Calculated band gap and formation energy of crystals that contain zinc

Using the unnamed code with r2SCAN, band gap and formation energy were computed for 12 crystals that contain zinc, and these values make up the table below.

```json
[
  {"crystal": "ZnBi2", "structure": "I4/mmm", "band gap (eV)": 0.0, "formation energy (eV/atom)": 0.2221},
  {"crystal": "Zn2Sn", "structure": "antifluorite", "band gap (eV)": 0.0, "formation energy (eV/atom)": 0.1599},
  {"crystal": "Mg5Zn3", "structure": "Amm2", "band gap (eV)": 0.0, "formation energy (eV/atom)": -0.0312},
  {"crystal": "K2ZnPbAs2", "structure": "P-6m2", "band gap (eV)": 0.0, "formation energy (eV/atom)": -0.2978},
  {"crystal": "La2ZnAg2Sn", "structure": "Pc", "band gap (eV)": 0.0, "formation energy (eV/atom)": -0.4574},
  {"crystal": "ZnBeTe2", "structure": "I-42d", "band gap (eV)": 2.4, "formation energy (eV/atom)": -0.5086},
  {"crystal": "ZnSiN2", "structure": "R3m", "band gap (eV)": 1.2, "formation energy (eV/atom)": -0.6352},
  {"crystal": "Zn2InAgSe4", "structure": "Cm", "band gap (eV)": 0.5, "formation energy (eV/atom)": -0.6538},
  {"crystal": "Zn5TeSe2S2", "structure": "Imm2", "band gap (eV)": 1.6, "formation energy (eV/atom)": -0.8187},
  {"crystal": "MgZnS2", "structure": "Pmc2_1", "band gap (eV)": 3.3, "formation energy (eV/atom)": -1.3213},
  {"crystal": "NaTa3Zn2O10", "structure": "P4/mmm", "band gap (eV)": 0.7, "formation energy (eV/atom)": -2.2934},
  {"crystal": "ZnSiO3", "structure": "Ibam", "band gap (eV)": 4.0, "formation energy (eV/atom)": -2.4438}
]
```

Next, set formation energy against band gap. On the whole, the crystals with a higher formation energy are those with a smaller band gap. Against the tendency, ZnBeTe2 combines a higher formation energy than NaTa3Zn2O10 (-0.5086 eV/atom against -2.2934 eV/atom) with a band gap that is larger (2.4 eV against 0.7 eV).